# Density and volume per atom, computed for crystals that contain barium

Listed here are 9 crystals that contain barium with their density and volume per atom. The values come from calculations with PET-OMat-S, run in UPET 0.3.1. Only the formula is needed for the mean atomic mass, which is therefore not a result of the calculations.

```
crystal                    density (g/cm³)  mean atomic mass (u)  volume per atom (Å³)
CsBaI3 (cubic perovskite)             3.45                130.19                62.638
BaCaMg4Bi4 (P2/m)                     5.58                111.05                33.069
BaAlAg2 (R-3m)                        5.76                 95.01                27.385
BaAu2Se2 (I4/mmm)                     9.11                137.84                25.135
BaGaCuP2 (I-4m2)                      5.30                 66.51                20.849
BaGaNi2Si (I4mm)                      5.83                 70.50                20.068
BaH2 (Pnma)                           4.11                 46.45                18.773
BaEuZr2O6 (P4/mmm)                    6.36                 56.77                14.822
BaHfTi2O7 (Imma)                      6.23                 47.60                12.684
```

The volume per atom ranges from 12.684 Å³ for BaHfTi2O7 to 62.638 Å³ for CsBaI3. A larger volume per atom goes, on the whole, with a higher mean atomic mass. Compared with BaAu2Se2, BaCaMg4Bi4 has a larger volume per atom, 33.069 Å³ against 25.135 Å³. Even so, its mean atomic mass of 111.05 u is lower than that of BaAu2Se2, 137.84 u.